Table of minimum optical phonon frequency, effective electron mass and maximum zone-centre phonon frequency without LO shift for crystals of space group Cm

I ran PBE calculations in VASP for 10 crystals of space group Cm, and the table gives the minimum optical phonon frequency, effective electron mass and maximum zone-centre phonon frequency without LO shift that came out of them.

```
crystal       min. optical phonon at Γ (cm⁻¹)  electron mass (mₑ)  max. phonon at Γ, no LO shift (cm⁻¹)
Mg2Hg2TeSe3                                23                0.07                                274.46
CuAg2TeS3I                                 26                0.25                                313.59
Bi2Sb2Te3Se3                               30                0.13                                170.04
Cs2Rb2Se3S3                                30                0.67                                444.25
Cd3TeSeS                                   37                0.06                                249.25
AlInO3                                     40                0.26                                746.20
Zn4TeS3                                    50                0.15                                292.55
AlGaInAs3                                  61                0.03                                336.58
YAlIn2N4                                   88                0.14                                619.96
Sc2SiGeO7                                  97                2.38                               1052.70
```

The effective electron mass ranges from 0.03 mₑ for AlGaInAs3 to 2.38 mₑ for Sc2SiGeO7. On the whole, the maximum zone-centre phonon frequency without LO shift is higher where the effective electron mass is larger, though not in every case. Bi2Sb2Te3Se3 and AlGaInAs3 go against this: with 0.13 mₑ against 0.03 mₑ, Bi2Sb2Te3Se3 has the larger effective electron mass, while its maximum zone-centre phonon frequency without LO shift (170.04 cm⁻¹) is lower than that of AlGaInAs3 (336.58 cm⁻¹).